### Crystals that contain iron: elastic constant C11 and longitudinal speed of sound

Below are calculated elastic constant C11 and longitudinal speed of sound for 8 crystals that contain iron. The values come from MACE-MPA-0 calculations run in MACE.

| crystal | C11 (GPa) | longitudinal speed of sound (km/s) |
|---|---|---|
| Ti3Fe3Sn2 (P-6m2) | 136.4 | 4.204 |
| Fe3As (Cu3Au type) | 141.0 | 4.596 |
| InFeCo2 (P4/mmm) | 239.1 | 5.243 |
| Fe5Ni4 (I4/mmm) | 269.4 | 5.451 |
| Fe7W (Im-3m) | 275.9 | 5.724 |
| Fe2CoRh (Heusler) | 279.8 | 6.086 |
| FeNi7 (Fm-3m) | 286.4 | 6.179 |
| CrFe2Co2Ni7 (P-4m2) | 304.0 | 6.368 |

Every crystal holds the same position in the elastic constant C11 ranking as in the longitudinal speed of sound ranking. CrFe2Co2Ni7 marks the upper end of the elastic constant C11 range with 304.0 GPa, and Ti3Fe3Sn2 the lower end with 136.4 GPa. Crystals that contain nickel, 3 in total, average 286.6 GPa in elastic constant C11. The remaining crystals average 214.4 GPa.